# Films that contain zirconium: electron affinity and ionisation energy

The table lists electron affinity and ionisation energy for 15 films that contain zirconium, calculated with PBE in CP2K. Lattice parameters and atomic positions come from an earlier relaxation with PBEsol.

| crystal | crystal structure | film | electron affinity (eV) | ionisation energy (eV) |
|---|---|---|---|---|
| ZrSiO4(110) | I4_1/amd | 9.4 Å | 3.5 | 7.845 |
| Zr5Ti5S2O18(100) | – | 10 Å, S at the surface | 5.0 | 7.299 |
| Zr2SO3(100) | – | 10 Å, S at the surface | 5.3 | 6.629 |
| ZrGeO4(100) | I-4m2 | 7.6 Å | 3.8 | 6.589 |
| ZrTiS4(010) | P2_1/m | 3.7 Å | 5.0 | 6.427 |
| Zr5Si5S4O16(001) | – | 13 Å, S at the surface | 4.5 | 5.890 |
| ZrS2(001) | P2_1/c | 9.3 Å | 4.4 | 5.438 |
| Cs2ZrI6(111) | Fm-3m | 20.0 Å | 3.7 | 5.396 |
| ZrHfS4(010) | P2_1/m | 5.6 Å | 4.2 | 4.985 |
| Zr5Si5Se4O16(001) | – | 13 Å, Se at the surface | 4.2 | 4.623 |
| ZrSeO(001) | P2_13 | 11.6 Å | 3.0 | 4.503 |
| ZrPtGe(110) | half-Heusler | 8.7 Å | 3.8 | 3.862 |
| ZrO2(010) | P2_1/c | 7.8 Å | 1.5 | 3.673 |
| Li2ZrN2(10-11) | P-3m1 | 7.5 Å | 2.4 | 3.445 |
| ZrSiC2(10-10) | P6_3mc | 11.4 Å | 3.0 | 3.037 |

The electron affinity is largest for Zr2SO3(100) (5.3 eV) and smallest for ZrO2(010) (1.5 eV). Where the electron affinity is larger, the ionisation energy is mostly higher as well. An exception is ZrS2(001): its electron affinity is larger than that of ZrSiO4(110) (4.4 eV against 3.5 eV), but its ionisation energy is lower (5.438 eV against 7.845 eV). For the 6 entries that contain sulfur, the mean electron affinity is 4.7 eV, compared with 3.2 eV for all other entries.